Table 1 gives calculated values of volume per atom and density for 9 crystals of space group Immm. The calculations used PET-OMat-S and were run in UPET 0.3.1. Unlike the other columns, the mean atomic mass comes from the formula alone.

| crystal | mean atomic mass (u) | volume per atom (Å³) | density (g/cm³) |
|---|---|---|---|
| Pb5SeS4 | 124 | 27.7 | 7.46 |
| InNi2Sb | 88 | 16.3 | 9.01 |
| ZrHf2C3 | 81 | 12.7 | 10.55 |
| NiCu2 | 62 | 11.4 | 9.05 |
| YIn2N3 | 60 | 13.6 | 7.32 |
| Hf2Ti3N5 | 57 | 10.5 | 8.99 |
| Y4InN5 | 54 | 14.4 | 6.22 |
| Al3CoNiRh | 50 | 12.5 | 6.69 |
| Al2InN3 | 35 | 10.0 | 5.81 |

- Where the volume per atom is larger, the mean atomic mass is usually higher as well.
- One exception concerns Y4InN5 and NiCu2. Of the two, Y4InN5 has the larger volume per atom, at 14.4 Å³ compared with 11.4 Å³. Its mean atomic mass of 54 u is nevertheless lower than the 62 u found for NiCu2.
- Across the table, the volume per atom is largest for Pb5SeS4 and smallest for Al2InN3. The two values are 27.7 Å³ and 10.0 Å³.